## Notes on volume per atom and band gap of crystals that contain gallium

I ran revPBE+D3(BJ) calculations in CP2K 2026.2 for 10 crystals that contain gallium and collected their volume per atom and band gap in the table below. The mean atomic mass column comes straight from the formula, not from the calculations.

```
crystal            mean atomic mass (u)  volume per atom (Å³)  band gap (eV)
GaIn6Sb2As5 (R3m)                    98                 29.32           0.00
GaIn2Sb2As (Cm)                     103                 30.37           0.00
Ga4InSb3P2 (R3m)                     82                 26.14           0.00
LiGaTe2 (R3m)                        83                 27.96           0.00
LiGaSe2 (R3m)                        59                 22.21           0.15
GaB3P4 (P-43m)                       28                 13.14           0.39
LiGaS2 (R3m)                         35                 18.98           0.94
GaCuS2 (I-42d)                       49                 18.22           0.94
GaB3PN3 (Pmm2)                       22                 11.23           1.37
LiGaSe2 (P-4m2)                      59                 22.12           1.46
```

- On the whole, the band gap is smaller where the volume per atom is larger.
- LiGaSe2 (P-4m2) and GaB3P4 go against this. LiGaSe2 (P-4m2) has the larger volume per atom of the two, 22.12 Å³ compared with 13.14 Å³, but its band gap, 1.46 eV, is larger than the 0.39 eV of GaB3P4.
- Averaged over the 3 crystals that contain indium, the band gap is 0.00 eV. For the rest it is 0.75 eV.
- I find a steady decrease in band gap when one element moves down its group: LiGaS2 0.94 eV, LiGaSe2 (R3m) 0.15 eV, LiGaTe2 0.00 eV.